Calculated values of the mean nearest-neighbour distance, band gap and density for 7 crystals of space group Cm that contain selenium are summarized below. The calculations used PBEsol as implemented in the unnamed code. The mean atomic mass is given for reference and follows from the formula, not from the calculations.

| crystal | mean nearest-neighbour distance (Å) | mean atomic mass (u) | band gap (eV) | density (g/cm³) |
|---|---|---|---|---|
| ScZnCuSe3 | 2.425 | 68.47 | 1.14 | 4.905 |
| Ge3SnTe2Se2 | 2.735 | 93.72 | 0.32 | 6.187 |
| ZnGaAuSe3 | 2.438 | 94.83 | 0.00 | 6.683 |
| ZnCd2TeSe2 | 2.573 | 95.96 | 0.55 | 5.696 |
| Cd3Hg3Te3SeS2 | 2.615 | 122.07 | 0.00 | 6.726 |
| Hg5Se2S3 | 2.564 | 125.71 | 0.00 | 7.822 |
| Cd2PbTe2Se | 2.770 | 127.70 | 0.81 | 6.198 |

The density and the band gap broadly move in opposite directions: a higher density usually goes with a smaller band gap. Compared with Ge3SnTe2Se2, Cd2PbTe2Se has a higher density (6.198 g/cm³ versus 6.187 g/cm³) but a band gap that is larger (0.81 eV versus 0.32 eV), contrary to the general tendency. Although the density of Ge3SnTe2Se2 (6.187 g/cm³) is close to that of Cd2PbTe2Se (6.198 g/cm³), their band gaps differ clearly, at 0.32 eV and 0.81 eV.